For 14 crystals that contain selenium we calculated the band gap and mean nearest-neighbour distance with rSCAN in VASP 6.6.1, and the results are in the table below. The mean atomic mass is not a calculated result. It follows directly from the formula.

```
crystal      structure  band gap (eV)  mean nearest-neighbour distance (Å)  mean atomic mass (u)
Be4TeSe3         P-43m           2.45                                2.276                    50
Be2TeSe          P-4m2           2.25                                2.314                    56
Zn3SeS2           P3m1           2.11                                2.348                    57
Mg4Te2SeS           Pm           2.39                                2.571                    58
MgSnSeC            R3m           0.00                                2.252                    58
LiGaSe2          I-42d           2.65                                2.446                    59
ZnSe          P4_2/mnm           1.98                                2.429                    72
Sn2SeS            R-3m           0.00                                2.934                    87
SnSe2             Pbcn           0.00                                2.603                    92
GeSb2Te2Se2       R-3m           0.00                                2.894                   104
IrSe2           rutile           0.00                                2.463                   117
CdPb3Se4          C2/m           1.06                                2.944                   131
Pb2SeS            R-3m           0.64                                3.010                   131
PtBiSe           P2_13           0.00                                2.684                   161
```

There is a rough trend that the mean atomic mass is higher where the mean nearest-neighbour distance is larger. The trend breaks for Sn2SeS and IrSe2. Sn2SeS has a mean nearest-neighbour distance of 2.934 Å and IrSe2 one of 2.463 Å, yet the mean atomic mass is 87 u for Sn2SeS and 117 u for IrSe2, so lower for Sn2SeS. With a mean nearest-neighbour distance of 2.446 Å for LiGaSe2 and 2.463 Å for IrSe2, the two are almost equal there, yet the mean atomic mass is 59 u against 117 u.